For 8 crystals of space group I4/mcm I calculated the Poisson's ratio, elastic constant C12 and lattice parameter a with r2SCAN, using the unnamed plane-wave code. The results are in the table.

\begin{tabular}{lrrr}
\hline
crystal & Poisson's ratio & C12 (GPa) & a (Å) \\
\hline
NaGaTe2 & 0.363 & 27.58 & 8.24 \\
Th2InH4 & 0.235 & 57.37 & 7.77 \\
Th2AlH4 & 0.225 & 60.61 & 7.64 \\
Th2GaH4 & 0.234 & 56.27 & 7.55 \\
Ta2Ni & 0.313 & 197.79 & 6.19 \\
CoMo2 & 0.313 & 218.08 & 5.90 \\
RuGe2 & 0.296 & 108.63 & 5.80 \\
CoGe2 & 0.283 & 67.77 & 5.71 \\
\hline
\end{tabular}

On the whole, the elastic constant C12 is lower where the lattice parameter a is larger. One pair that does not fit is Ta2Ni (lattice parameter a 6.19 Å, elastic constant C12 197.79 GPa) and CoGe2 (lattice parameter a 5.71 Å, elastic constant C12 67.77 GPa). The lattice parameter a of Ta2Ni is larger, and still its elastic constant C12 is higher. Similar lattice parameter a does not mean similar elastic constant C12 here: CoMo2 (5.90 Å, 218.08 GPa) and RuGe2 (5.80 Å, 108.63 GPa). Averaged over the 3 crystals that contain thorium, the elastic constant C12 is 58.08 GPa. For the rest it is 123.97 GPa. In the series Th2AlH4 60.61 GPa, Th2GaH4 56.27 GPa, Th2InH4 57.37 GPa, where one element is replaced by the next one down its group, the elastic constant C12 does not change in one direction only.